## Exercise: density of states near the Fermi level and work function for a set of films that contain carbon

For this exercise we take 14 films that contain carbon and tabulate their density of states near the Fermi level and work function. Every value was calculated with PBE, using SIESTA 5.4.2. It should be borne in mind that the atomic positions and cell shapes come from a prior relaxation with PBEsol.

```
crystal          crystal structure                    film  DOS within 0.2 eV of the Fermi level (states/eV per atom)  work function (eV)
Zr3Hf2C2N3(010)               Immm                   6.8 Å                                                       0.24                 2.4
TaSiC2(11-20)                  R3m                   9.6 Å                                                       0.24                 3.8
Si3C(11-20)                    R3m                   8.3 Å                                                       0.28                 4.6
Hf2CN(110)                  P4/mmm                   4.6 Å                                                       0.29                 2.4
TaC(001)                 rock salt                   8.9 Å                                                       0.30                 3.3
Ti5VC6(010)                   C2/m                  13.6 Å                                                       0.31                 3.3
LaC2(100)                   I4/mmm                   7.8 Å                                                       0.34                 2.7
HfTiCN(11-20)                  R3m                   4.7 Å                                                       0.34                 3.2
ZrNb2CN2(001)               I4/mmm                  13.3 Å                                                       0.37                 2.8
ZrTi3B2C2(100)                   –  9 Å, Zr at the surface                                                       0.38                 2.3
Hf2CO(10-10)                  R-3m                   5.6 Å                                                       0.47                 3.6
YNi2B2C(100)                I4/mmm                   5.3 Å                                                       0.51                 3.8
TiTaC2(11-20)                 R-3m                   6.2 Å                                                       0.58                 3.7
La2CCl(11-20)                 R-3m                   7.6 Å                                                       0.71                 1.4
```

The work function is largest for Si3C(11-20) (4.6 eV) and smallest for La2CCl(11-20) (1.4 eV). No clear tendency links the work functions to the densities of states near the Fermi level of these crystals.